Calculated density of states near the Fermi level and Fermi velocity of crystals with the Heusler structure

This table gives the density of states near the Fermi level and Fermi velocity of 11 crystals with the Heusler structure, as obtained from WC calculations carried out in GPAW. We did not relax the structures again. They had already been relaxed with PBEsol.

```
crystal  DOS within 0.2 eV of the Fermi level (states/eV per atom)  mean Fermi velocity (×10⁵ m/s)
Zn2AgAu                                                      0.232                            14.5
CuAgAu2                                                      0.278                            12.5
Ga2RhRu                                                      0.283                             7.7
LuInCu2                                                      0.327                             7.3
HfCo2Sn                                                      0.363                             3.3
TiCo2Sn                                                      0.363                             3.0
Ni2AgSn                                                      0.548                             6.3
FeRu2Sn                                                      0.642                             3.4
FePd2Pt                                                      0.824                             3.0
CuAgPt2                                                      0.999                             3.0
VFe2Sn                                                       1.060                             1.4
```

In most cases, a higher Fermi velocity goes together with a lower density of states near the Fermi level. A comparison of FeRu2Sn with TiCo2Sn runs against this tendency: FeRu2Sn has a higher Fermi velocity (3.4 ×10⁵ m/s against 3.0 ×10⁵ m/s), and yet its density of states near the Fermi level, 0.642 states/eV per atom, is higher than the 0.363 states/eV per atom of TiCo2Sn. At the two ends of the range in Fermi velocity are Zn2AgAu, with 14.5 ×10⁵ m/s, and VFe2Sn, with 1.4 ×10⁵ m/s. If the table is split into the 4 crystals that contain silver and the others, the mean Fermi velocity is 9.1 ×10⁵ m/s for the first group and 4.2 ×10⁵ m/s for the second.